This table holds volume per atom and formation energy of 16 crystals that contain cobalt, all worked out by calculation in VASP with PBE+U.

```
crystal              volume per atom (Å³)  formation energy (eV/atom)
LiMn3Co4O12 (Im-3)                    9.6                       −1.52
SrCo3Ru4O12 (Im-3)                   10.7                       −1.57
VZnCoO4 (P4_122)                     10.9                       −1.97
ScNbCo2O6 (R3)                       11.4                       −2.57
Ca3Co3B4O12 (R3)                     12.2                       −2.64
BaScCo2O5 (P4/nmm)                   12.2                       −2.35
TaCo3Ag2O8 (C2/m)                    12.3                       −1.48
Na2MgCoF7 (Imma)                     12.7                       −2.98
KCo3F7 (C2/c)                        13.3                       −2.44
SrCa2Co2O5 (Immm)                    13.4                       −2.38
Co2AgAsO4 (Pmn2_1)                   14.4                       −1.17
KNb3Co2O10 (P4/mmm)                  14.7                       −2.27
Ba3NbCoO7 (Aea2)                     15.6                       −2.83
Cs2MnCoF6 (P4/mmm)                   16.4                       −2.80
K2Co2O3F2 (Cm)                       17.3                       −1.94
Cs4Co2O5 (C2/c)                      23.1                       −1.50
```

Knowing the formation energy of a crystal in this table says little about its volume per atom. The volume per atom ranges from 9.6 Å³ for LiMn3Co4O12 to 23.1 Å³ for Cs4Co2O5.